In this table, 9 crystals of space group R3m appear with their volume per atom, minimum direct gap and minimum optical phonon frequency. None of the numbers were measured. All were calculated with PBE in VASP.

```json
[
  {"crystal": "Cu3AuSO", "volume per atom (Å³)": 17.58, "minimum direct gap (eV)": 1.15, "min. optical phonon at Γ (cm⁻¹)": 27.67},
  {"crystal": "AlInHgO4", "volume per atom (Å³)": 12.94, "minimum direct gap (eV)": 0.17, "min. optical phonon at Γ (cm⁻¹)": 35.21},
  {"crystal": "KNbSe3", "volume per atom (Å³)": 28.08, "minimum direct gap (eV)": 0.65, "min. optical phonon at Γ (cm⁻¹)": 43.24},
  {"crystal": "GaInAsP", "volume per atom (Å³)": 25.11, "minimum direct gap (eV)": 0.15, "min. optical phonon at Γ (cm⁻¹)": 55.82},
  {"crystal": "In2O3", "volume per atom (Å³)": 13.98, "minimum direct gap (eV)": 0.75, "min. optical phonon at Γ (cm⁻¹)": 88.07},
  {"crystal": "Si3SnC4", "volume per atom (Å³)": 11.90, "minimum direct gap (eV)": 2.02, "min. optical phonon at Γ (cm⁻¹)": 113.15},
  {"crystal": "CaSnO2", "volume per atom (Å³)": 17.54, "minimum direct gap (eV)": 2.36, "min. optical phonon at Γ (cm⁻¹)": 127.29},
  {"crystal": "ScBN2", "volume per atom (Å³)": 10.12, "minimum direct gap (eV)": 2.61, "min. optical phonon at Γ (cm⁻¹)": 132.44},
  {"crystal": "AlGaO3", "volume per atom (Å³)": 9.87, "minimum direct gap (eV)": 2.81, "min. optical phonon at Γ (cm⁻¹)": 170.20}
]
```

Sorting by minimum direct gap brings out a trend: the volume per atom is mostly smaller where the minimum direct gap is larger, even if not in every case. Not every pair follows this. Cu3AuSO has a larger minimum direct gap than AlInHgO4, 1.15 eV against 0.17 eV, yet its volume per atom is larger: 17.58 Å³ against 12.94 Å³. The largest volume per atom in the table belongs to KNbSe3, at 28.08 Å³, and the smallest to AlGaO3, at 9.87 Å³. Volumes from PBE are usually a little larger than measured ones, which makes the densities slightly too low. These results say nothing about whether each crystal can be made. A number of them exist only on paper.